# Calculated shear modulus, mean nearest-neighbour distance and elastic constant C11 for crystals that contain chlorine

Using Quantum ESPRESSO 7.5 at the LDA level, we have calculated the shear modulus, mean nearest-neighbour distance and elastic constant C11 of 13 crystals that contain chlorine, and the table below sets them side by side.

```
crystal                     shear modulus (GPa)  mean nearest-neighbour distance (Å)  C11 (GPa)
AgCl (rock salt)                              9                                 2.67       99.3
MgCl2 (R-3m)                                 14                                 2.47       77.0
CaTlCl3 (cubic perovskite)                   14                                 2.80       81.2
BaCl2 (fluorite)                             14                                 3.09       62.3
CsCl (CsCl type)                             14                                 3.44       44.5
RbCaCl3 (cubic perovskite)                   15                                 2.82       75.9
SrCl2 (fluorite)                             17                                 2.94       82.0
CsCaCl3 (cubic perovskite)                   17                                 2.84       75.0
CaCl2 (fluorite)                             17                                 2.82      107.1
Ba2AsCl (R-3m)                               18                                 3.20       65.1
Ca2PCl (R-3m)                                27                                 2.81       89.4
LiCl (rock salt)                             28                                 2.48       76.8
HfBN2Cl (I-4m2)                              33                                 1.77      191.5
```

The mean nearest-neighbour distance is largest for CsCl, where it reaches 3.44 Å, and smallest for HfBN2Cl, where it comes to 1.77 Å. The table suggests that the mean nearest-neighbour distance generally runs against the elastic constant C11: crystals whose elastic constant C11 is higher mostly have a mean nearest-neighbour distance that is smaller. Looking closely, CaCl2 and MgCl2 do not fit the pattern. The elastic constant C11 is 107.1 GPa for CaCl2 and 77.0 GPa for MgCl2, while the mean nearest-neighbour distance is 2.82 Å for CaCl2 and 2.47 Å for MgCl2, so the mean nearest-neighbour distance of CaCl2 is larger. Along CaCl2 2.82 Å, SrCl2 2.94 Å, BaCl2 3.09 Å, where only one element changes and it descends its group, the mean nearest-neighbour distance increases at every step.